Elastic constant C44, density, shear modulus and mean nearest-neighbour distance for crystals that contain niobium

For 15 crystals that contain niobium I ran PET-OMAD-S calculations in UPET. The table gives the resulting elastic constant C44, density, shear modulus and mean nearest-neighbour distance.

| crystal | structure | C44 (GPa) | density (g/cm³) | shear modulus (GPa) | mean nearest-neighbour distance (Å) |
|---|---|---|---|---|---|
| Ti2NbCN2 | I4mm | 131.98 | 6.361 | 164.6 | 2.098 |
| Ti3Nb2N5 | I4/mmm | 111.15 | 6.752 | 150.1 | 2.106 |
| Nb2Si4Ge3C3 | P3m1 | 30.74 | 4.665 | 37.8 | 2.118 |
| NbVBC | R3m | 177.99 | 6.688 | 154.0 | 2.138 |
| NbVC2 | P4/mmm | 121.33 | 6.962 | 155.6 | 2.152 |
| HfTiNbC3 | I4mm | 136.77 | 8.867 | 167.8 | 2.167 |
| HfTa2Nb2N5 | I4/mmm | 85.53 | 12.369 | 133.8 | 2.181 |
| NbN | rock salt | 126.94 | 8.455 | 168.0 | 2.190 |
| TaNbCN | P4/mmm | 107.36 | 11.618 | 154.5 | 2.202 |
| Sc3NbN4 | Pm-3m | 160.12 | 5.472 | 176.0 | 2.208 |
| HfNb3CN3 | Pm-3m | 114.04 | 9.805 | 157.5 | 2.212 |
| NbAl7Rh3W | P312 | 59.22 | 7.245 | 63.1 | 2.665 |
| NbAl12 | Im-3 | 31.02 | 3.152 | 34.7 | 2.747 |
| TaNbAl10 | R-3 | 98.64 | 4.731 | 81.6 | 2.748 |
| ScNbTe2 | P-3m1 | 104.38 | 7.324 | 57.3 | 2.835 |

The elastic constant C44 ranges from 30.74 GPa for Nb2Si4Ge3C3 to 177.99 GPa for NbVBC. Crystals with a higher elastic constant C44 mostly have a higher shear modulus too. NbVBC and NbN go against this. NbVBC has the higher elastic constant C44 (177.99 GPa against 126.94 GPa), yet its shear modulus is lower: 154.0 GPa against 168.0 GPa. 3 crystals contain aluminium. Their elastic constant C44 averages 62.96 GPa, against 117.36 GPa for the remaining ones.